# Computed density of states near the Fermi level and work function of films with (010) faces

Below are density of states near the Fermi level and work function of 8 films with (010) faces, calculated with r2SCAN using VASP 6.6.1. Geometries come from a prior relaxation with LDA.

| crystal | crystal structure | film | DOS within 0.2 eV of the Fermi level (states/eV per atom) | work function (eV) |
|---|---|---|---|---|
| AuSe(010) | C2/m | 3.7 Å | 0.18 | 4.084 |
| NiMo2B2(010) | Immm | 4.5 Å | 0.27 | 5.016 |
| ZrTiSi4(010) | Pmmn | 7.2 Å | 0.32 | 4.445 |
| HfTiN2(010) | C2/m | 4.6 Å | 0.62 | 3.344 |
| Ti3AlCu2(010) | Pmmn | 8.3 Å | 0.90 | 4.073 |
| TiMo(010) | Cmmm | 9.2 Å | 0.97 | 4.780 |
| TiTaW2(010) | Cmm2 | 4.5 Å | 1.10 | 4.691 |
| CdNiPt2(010) | C2/m | 5.5 Å | 1.53 | 4.664 |

The work function is largest for NiMo2B2(010) and smallest for HfTiN2(010), at 5.016 eV and 3.344 eV respectively. Sorting the table by density of states near the Fermi level leaves the work function without any clear pattern.